This page collects the band gaps of 7 crystals of four elements, as calculated with PBE0-1/3 in VASP 6.6.1. For the structures, we used geometries relaxed with r2SCAN. The column for mean atomic mass is derived from the formula alone and is not a calculated result.

| crystal | mean atomic mass (u) | band gap (eV) |
|---|---|---|
| Ba3AsPS8 (P3m1) | 60 | 3.8 |
| Ga2InAsP2 (I-4m2) | 65 | 2.7 |
| GaAgHg2S4 (I-42m) | 88 | 2.4 |
| Ba2InBiO6 (Fm-3m) | 69 | 2.1 |
| Ba2InBiO6 (P4/mmm) | 69 | 1.7 |
| GaAgHg2Se4 (I-42m) | 112 | 1.7 |
| Ga2InSb2As (I-4m2) | 95 | 1.4 |

A larger band gap tends to go with a lower mean atomic mass, although not in every case. Comparing GaAgHg2S4 and Ba2InBiO6 (P4/mmm) shows an exception. The band gap is larger for GaAgHg2S4 (2.4 eV) than for Ba2InBiO6 (P4/mmm) (1.7 eV). The mean atomic mass, however, is higher for GaAgHg2S4 (88 u) than for Ba2InBiO6 (P4/mmm) (69 u). The band gap ranges from 1.4 eV for Ga2InSb2As up to 3.8 eV for Ba3AsPS8.